Computed density and volume per atom of crystals that contain sulfur

This table covers 14 crystals that contain sulfur. The columns give density and volume per atom, calculated with BLYP+D3(BJ) using the unnamed code. The mean atomic mass column is derived from the formula alone.

```
crystal,density (g/cm³),volume per atom (Å³),mean atomic mass (u)
BeS (zinc blende),2.5,13.81,20.5
ZnS (P6_3mc),4.1,19.52,48.7
ZnS (wurtzite),4.1,19.55,48.7
ZnS (zinc blende),4.1,19.51,48.7
MoS2 (P-3m1),5.2,16.96,53.4
ZrS (rock salt),5.9,17.39,61.6
CdS (zinc blende),4.8,25.22,72.2
TaS2 (CdI2 type),7.4,18.40,81.7
BaS (rock salt),4.3,32.40,84.7
HgS (zinc blende),7.3,26.38,116.3
HgS (rock salt),9.1,21.24,116.3
TlS (CsCl type),8.4,23.43,118.2
PbS (P6_3mc),7.3,27.05,119.6
PbS (R3m),7.4,26.67,119.6
```

As a tendency, a higher density goes with a higher mean atomic mass. ZrS and BaS go against the tendency. The density is higher for ZrS, at 5.9 g/cm³ against 4.3 g/cm³. Its mean atomic mass is still lower, at 61.6 u against 84.7 u.

The atoms of BaS are heavier on average than those of ZrS. Yet BaS is the less dense of the two. The reason is the volume per atom, 32.40 Å³ for BaS against 17.39 Å³ for ZrS. The mean density is 4.1 g/cm³ among the 3 crystals that contain zinc. It is 6.3 g/cm³ among the others. In the series ZnS (zinc blende) 4.1 g/cm³, CdS 4.8 g/cm³, HgS (zinc blende) 7.3 g/cm³, one element moves down a group. The density rises at each step.